**Calculated volume per atom and density of crystals of four elements**

We calculated the volume per atom and density of 13 crystals of four elements with SevenNet-l3i5+D3(BJ), running SevenNet 0.13.0, and the values are set out in the table below. The mean atomic mass was not a result of the calculations. It followed directly from the formula.

```
crystal      structure  volume per atom (Å³)  mean atomic mass (u)  density (g/cm³)
Rb2KAsF6         Fm-3m                  19.2                 39.89             3.44
ScAlB2N4         P-42m                   8.8                 18.70             3.52
Si4GeSnN8           Pm                  11.7                 29.70             4.21
InAgH4O4          P2/m                  10.1                 29.07             4.76
Sr2TiMnO6       P4/mmm                  11.6                 37.40             5.34
ZnCdTeSe          Pmm2                  28.3                 96.09             5.63
Ba3CaZr4O12      P-42m                  14.7                 50.45             5.70
BaZnAsF         P4/nmm                  21.4                 74.16             5.75
ZrHfTi2O8          P-1                  11.6                 41.12             5.87
LaYAl2O6           R32                  10.6                 37.78             5.92
LaCuSeO         P4/nmm                  17.5                 74.36             7.05
BiSbBr2O2         Imma                  20.4                 87.09             7.09
LaAl2BiO6       P4/nbm                  10.8                 49.78             7.63
```

The largest volume per atom in the table was that of ZnCdTeSe, 28.3 Å³, and the smallest was that of ScAlB2N4, 8.8 Å³. The volume per atom and the mean atomic mass went largely together: a larger volume per atom usually came with a higher mean atomic mass. An exception was found in Si4GeSnN8 and LaAl2BiO6. Although the volume per atom was larger for Si4GeSnN8 (11.7 Å³) than for LaAl2BiO6 (10.8 Å³), the mean atomic mass of Si4GeSnN8 was lower: 29.70 u against 49.78 u. For the 3 crystals that contain aluminium, the mean volume per atom was 10.1 Å³. For the rest of the table it was 16.6 Å³.